# Summary of maximum zone-centre phonon frequency without LO shift, density, bulk modulus and Young's modulus for crystals of three elements

Listed below are 11 crystals of three elements together with their maximum zone-centre phonon frequency without LO shift, density, bulk modulus and Young's modulus. These values were obtained from MACE-MPA-0+D3(BJ) calculations in MACE.

| crystal | structure | max. phonon at Γ, no LO shift (cm⁻¹) | density (g/cm³) | bulk modulus (GPa) | Young's modulus (GPa) |
|---|---|---|---|---|---|
| Ba2I2O | Cmmm | 324.9 | 5.240 | 19 | 24.46 |
| InGeTe3 | R-3 | 285.0 | 6.223 | 29 | 36.53 |
| HfPt2Se6 | C2/m | 218.0 | 8.591 | 44 | 48.55 |
| LiGaS2 | Pmn2_1 | 462.2 | 2.972 | 52 | 55.14 |
| Ge2SeS3 | P3m1 | 336.2 | 4.340 | 48 | 58.21 |
| ZrPtS4 | P3m1 | 338.6 | 5.575 | 49 | 58.57 |
| Al2In3As5 | Cm | 349.7 | 4.932 | 66 | 65.97 |
| GeSb2O5 | Cmc2_1 | 800.7 | 5.690 | 59 | 72.28 |
| Mo4SeS7 | P3m1 | 485.1 | 5.274 | 80 | 107.42 |
| MgZn4O5 | R3m | 566.4 | 5.016 | 136 | 112.96 |
| La2ZnO4 | I4/mmm | 645.3 | 7.035 | 145 | 158.56 |

At 8.591 g/cm³, the density of HfPt2Se6 is the highest in this set. That of LiGaS2, at 2.972 g/cm³, is the lowest. Within this set of crystals, the density shows no evident dependence on the maximum zone-centre phonon frequency without LO shift. Averaged over the 4 crystals that contain sulfur, the density is 4.540 g/cm³. For the others, the average is 6.104 g/cm³.